## A computational survey of minimum direct gaps in crystals of space group R-3m

I calculated the minimum direct gaps of 12 crystals of space group R-3m with r2SCAN+rVV10 in VASP and list the results in the table below. For the crystal structures, I relied on a prior relaxation performed with r2SCAN. Unlike the other columns, the mean atomic mass requires no calculation and is derived from the formula alone.

\begin{tabular}{lrr}
\hline
crystal & minimum direct gap (eV) & mean atomic mass (u) \\
\hline
Sc4InN5 & 1.78 & 36.5 \\
CaZrN2 & 1.46 & 39.8 \\
Sn2SeS3 & 1.04 & 68.8 \\
Cs2O & 1.77 & 93.9 \\
BAs & 2.32 & 42.9 \\
MgCN2 & 5.13 & 16.1 \\
Pb4TeS3 & 0.77 & 131.6 \\
CdCN2 & 2.69 & 38.1 \\
CsLuS2 & 3.09 & 93.0 \\
SnPb4S5 & 0.39 & 110.8 \\
In6Te & 0.50 & 116.6 \\
KInS2 & 2.63 & 54.5 \\
\hline
\end{tabular}

Of all entries, MgCN2 has the largest minimum direct gap (5.13 eV) and SnPb4S5 the smallest (0.39 eV). A higher mean atomic mass mostly goes along with a smaller minimum direct gap in this set. An exception is found for CsLuS2 and Sc4InN5: the mean atomic mass of CsLuS2 is higher (93.0 u against 36.5 u), yet its minimum direct gap is larger (3.09 eV against 1.78 eV). I find another exception in Cs2O and Sn2SeS3. With 93.9 u against 68.8 u, Cs2O has the higher mean atomic mass, but its minimum direct gap is larger than that of Sn2SeS3, at 1.77 eV compared with 1.04 eV. The 4 crystals that contain nitrogen have a mean minimum direct gap of 2.77 eV, against 1.56 eV for the rest.